For 13 arsenic-doped crystals we give the change in volume per atom and maximum gap near the Fermi level. All values were computed with PBE+D3(BJ) using VASP 6.6.1.

```
crystal     crystal structure                                                                defect  change in volume (%)  max. gap near the Fermi level (eV)
HfSn2S6                  C2/m                                            As-doped, cell of 27 atoms                -1.611                               0.226
ZrHfS4                  P-3m1  As-doped, +1.5% biaxial strain in the (0001) plane, cell of 24 atoms                -0.814                               0.234
WSe2                 P6_3/mmc  As-doped, +4.5% biaxial strain in the (0001) plane, cell of 24 atoms                -1.202                               0.237
GaInTeSe                  R3m                                            As-doped, cell of 28 atoms                -2.219                               0.281
Se                     P3_121    As-doped, +3% biaxial strain in the (0001) plane, cell of 27 atoms                -0.988                               0.286
GaIn3Se2S2                R3m                                            As-doped, cell of 32 atoms                -0.800                               0.302
Sn4SeS7                  P3m1                                            As-doped, cell of 36 atoms                -1.243                               0.437
WMoS4                   P-6m2                                            As-doped, cell of 24 atoms                -0.221                               0.479
W3MoSe8                  Pmm2                                            As-doped, cell of 24 atoms                -0.845                               0.527
W3MoTe2Se6               P3m1                                            As-doped, cell of 48 atoms                -0.936                               0.614
Al2SeS                   P3m1                                            As-doped, cell of 48 atoms                 0.377                               0.676
WS2                  P6_3/mmc                                            As-doped, cell of 24 atoms                -0.070                               0.678
BiSbSe2I2              Pmn2_1                                            As-doped, cell of 24 atoms                -0.350                               1.057
```

The maximum gap near the Fermi level and the change in volume per atom tend to rise together. Compare As-doped Sn4SeS7 with As-doped ZrHfS4: the maximum gap near the Fermi level is 0.437 eV and 0.234 eV respectively, so As-doped Sn4SeS7 has the larger maximum gap near the Fermi level, yet its change in volume per atom is smaller (-1.243 % against -0.814 %).